The maximum atomic spin moment and defect formation energy of point defects in crystals that contain titanium

Each row of the table is one of 7 point defects in crystals that contain titanium. The maximum atomic spin moment and defect formation energy are given for each. The calculations used LDA and were run in VASP.

```
crystal   crystal structure                                                                 defect  max. spin moment of an atom (μB)  defect formation energy (eV)
BaTiO3                 Amm2  Ti vacancy, +2.4% biaxial strain in the (001) plane, cell of 29 atoms                              0.33                        14.924
TiBrCl               P4/nmm                                           Cl vacancy, cell of 23 atoms                              1.68                         3.501
TiSiN2O                P2_1                    N vacancy (next to 1 Si and 2 Ti), cell of 29 atoms                              0.39                         4.439
TiMnCo2             Heusler                                    Co-on-Mn antisite, cell of 32 atoms                              2.80                         0.186
TiC             zinc blende                                           Ti vacancy, cell of 31 atoms                              0.13                         8.315
Ti2NbVO8               Cmm2                                       O interstitial, cell of 25 atoms                              0.69                        −0.670
TiVO4                  Cmmm                                       O interstitial, cell of 25 atoms                              0.62                         0.466
```

A rough rule holds in this set. A larger maximum atomic spin moment tends to come with a lower defect formation energy. Treat it as a tendency only. Here is a case that breaks the rule. The Ti vacancy in BaTiO3 has a maximum atomic spin moment of 0.33 μB, the Ti vacancy in TiC one of 0.13 μB. So the maximum atomic spin moment is larger for the Ti vacancy in BaTiO3. Its defect formation energy is 14.924 eV, though, and that is higher than 8.315 eV for the Ti vacancy in TiC.